For this part of the work we calculated the band gaps of 11 crystals that contain tin, using PW91 as implemented in PySCF, and the results are collected in the table below. All calculations start from structures that had previously been relaxed with PBE. The mean atomic mass depends only on the formula, so it is not an outcome of the calculations.

```
crystal             structure  band gap (eV)  mean atomic mass (u)
Ge2SnTe2S                  Cm          0.597                  91.9
GeSn2                   P-3m1          0.000                 103.3
SnSe2                   I-42d          1.369                  92.2
BaLi2SnSe4              I-42m          1.599                  73.2
Ti2SnPbS6              P4/mmm          0.000                  61.4
WSn2                   P6_222          0.000                 140.4
SnC3                    P-4m2          0.419                  38.7
GeSn5N8                    Pm          0.241                  55.6
PtSn4                    Ccce          0.000                 134.0
Si16Ge2SnPb                Pm          0.000                  46.0
SnPbO3       cubic perovskite          0.832                  74.8
```

As far as this table shows, the band gap and the mean atomic mass vary independently of each other.